The table below lists the volumes per atom of 11 crystals of space group C2/m, calculated with PBEsol in VASP. The column for mean atomic mass follows from each formula and is not an output of the calculations.

| crystal | volume per atom (Å³) | mean atomic mass (u) |
|---|---|---|
| HfMo3N4 | 10.2 | 65 |
| Ti2V2CN | 11.5 | 37 |
| Zr2Hf3N5 | 11.5 | 79 |
| In3WMo2O12 | 12.0 | 51 |
| Al6PdPt5 | 14.3 | 104 |
| VWGe4 | 14.6 | 88 |
| BaHf2O5 | 14.7 | 72 |
| Nb5Te2S2 | 18.5 | 87 |
| In3Au | 23.6 | 135 |
| Hg2TeSe | 25.3 | 152 |
| Cs2AgAuO2 | 29.6 | 100 |

Volume per atom and mean atomic mass tend to rise together here, with some exceptions. Compare Nb5Te2S2 with Al6PdPt5. The volume per atom of Nb5Te2S2 is larger (18.5 Å³ against 14.3 Å³), yet its mean atomic mass (87 u) is lower than that of Al6PdPt5 (104 u). Another departure from the trend involves Cs2AgAuO2 and In3Au. Although the volume per atom of Cs2AgAuO2 is larger (29.6 Å³ versus 23.6 Å³), its mean atomic mass of 100 u is lower than the value of 135 u for In3Au. Of all entries, Cs2AgAuO2 has the largest volume per atom at 29.6 Å³, while HfMo3N4 has the smallest at 10.2 Å³. For the 3 entries that contain nitrogen, the mean volume per atom comes to 11.1 Å³. For the rest it is 19.1 Å³.

As a caveat, a calculation of this type cannot confirm that all of these crystals can be made. Some are known only on paper.